## Crystals that contain silicon and their bulk modulus, formation energy and shear modulus

The following table gives the bulk modulus, formation energy and shear modulus for 11 crystals that contain silicon. Every entry is the result of a PET-OMat-S calculation performed with UPET 0.3.1.

```
crystal	bulk modulus (GPa)	formation energy (eV/atom)	shear modulus (GPa)
FeCoSiGe (P2_1)	176.75	-0.322	93.9
SiGe (Imm2)	72.20	0.016	53.0
Hf2Ti2VSi3 (Pm)	139.45	-0.503	64.0
Cu2Au3Pd2Si3 (P2/m)	128.01	-0.142	35.0
SiGe (C2/m)	71.83	0.016	52.6
Co4Si3Ge (Im-3m)	187.88	-0.287	35.2
MoSi2C3 (Imm2)	198.36	0.228	76.0
Mn6SiGe (P4/mmm)	142.80	-0.226	74.4
ScTiSi (P4/nmm)	96.98	-0.687	49.9
CoPtSi2 (Pmc2_1)	182.51	-0.616	82.7
Mg3SiGe2N6 (P31c)	132.57	-0.583	77.1
```

Between formation energy and shear modulus the table shows no evident connection. No crystal in the table exceeds MoSi2C3 in formation energy (0.228 eV/atom), and none falls below ScTiSi (-0.687 eV/atom).